Listed below are 17 crystals that contain carbon with their shear modulus, elastic constant C44 and density, all calculated with MACE-MPA-0 in MACE 0.3.16.

| crystal | structure | shear modulus (GPa) | C44 (GPa) | density (g/cm³) |
|---|---|---|---|---|
| Zr5C2O3 | R-3m | 85.57 | 79.5 | 6.9 |
| Ti5NbC3N3 | P3m1 | 184.83 | 196.7 | 5.7 |
| Ta2C | P-31m | 117.81 | 117.6 | 14.9 |
| CrAlWC | P6_3mc | 106.31 | 116.2 | 9.2 |
| TiTaSiC | P4/mmm | 98.88 | 65.7 | 8.2 |
| Si2PbC3 | P3m1 | 89.32 | 69.7 | 6.4 |
| Ta4C | Pm-3m | 50.74 | 51.1 | 15.3 |
| HfNbC2 | P-3m1 | 110.73 | 95.8 | 9.8 |
| Zr4AlCdC2 | P-6m2 | 58.61 | 52.3 | 6.1 |
| TiAl2Mo3C2 | P3m1 | 101.09 | 110.2 | 6.5 |
| W4GeC3 | P-43m | 10.47 | 4.7 | 11.3 |
| Ta6AlSiC4 | P-6m2 | 142.93 | 170.6 | 12.7 |
| NbCrSiC | P4/mmm | 54.01 | 9.0 | 6.2 |
| Ti2FeSnC | P4/mmm | 67.35 | 72.8 | 6.9 |
| MgAlNi6C2 | P4/mmm | 58.85 | 35.7 | 6.5 |
| Ta2Mo2CN3 | P3m1 | 132.28 | 95.7 | 11.7 |
| Nb2Si3C5 | R3m | 37.64 | 10.1 | 4.6 |

As a rule, though not always, the entries with a higher elastic constant C44 also show a higher shear modulus. For CrAlWC (elastic constant C44 116.2 GPa, shear modulus 106.31 GPa) and Ta2Mo2CN3 (elastic constant C44 95.7 GPa, shear modulus 132.28 GPa), the tendency fails: the higher elastic constant C44 belongs to CrAlWC, yet its shear modulus is lower. At 196.7 GPa, the elastic constant C44 of Ti5NbC3N3 is the highest listed. W4GeC3 sits at the other end with 4.7 GPa.